We report here the electron affinity, band gap and ionisation energy of 12 films with (001) faces. Each value comes from an HSE06@PBE calculation run in GPAW 26.7.0. Structural relaxation had been done separately, with r2SCAN, prior to the calculations reported here.

| crystal | crystal structure | film | electron affinity (eV) | band gap (eV) | ionisation energy (eV) |
|---|---|---|---|---|---|
| SnO2(001) | Fd-3m | 11.2 Å | 4.89 | 2.6 | 7.5 |
| PbSe(001) | rock salt | 15.5 Å | 3.67 | 1.1 | 4.8 |
| Pb2TeSe(001) | C2/m | 14.5 Å | 3.42 | 1.0 | 4.4 |
| PbS(001) | rock salt | 8.9 Å | 3.34 | 1.5 | 4.8 |
| SiGeO4(001) | P2/c | 4.7 Å | 3.21 | 5.9 | 9.1 |
| Na4ZnCdS4(001) | I222 | 21.8 Å | 2.45 | 3.1 | 5.5 |
| YNbO4(001) | P2/c | 5.3 Å | 2.40 | 6.0 | 8.4 |
| NbAlO4(001) | C2/m | 6.2 Å | 2.37 | 5.7 | 8.1 |
| MgF2(001) | Pa-3 | 4.9 Å | 2.05 | 8.1 | 10.1 |
| ZrHfO4(001) | P-42_1m | 19.3 Å | 1.36 | 5.4 | 6.8 |
| RbCl(001) | rock salt | 10.0 Å | 1.03 | 6.0 | 7.0 |
| NaH(001) | rock salt | 12.0 Å | 0.80 | 4.1 | 4.9 |

There is a general tendency for the band gap to be larger in crystals whose ionisation energy is higher. Against this trend, SnO2(001) has a higher ionisation energy than ZrHfO4(001) (7.5 eV versus 6.8 eV), and still the band gap of SnO2(001) is smaller: 2.6 eV against 5.4 eV. Among these crystals, MgF2(001) has the largest band gap (8.1 eV), while Pb2TeSe(001) has the smallest (1.0 eV). Among the entries, 3 contain lead. Their mean band gap is 1.2 eV, compared with 5.2 eV for the rest.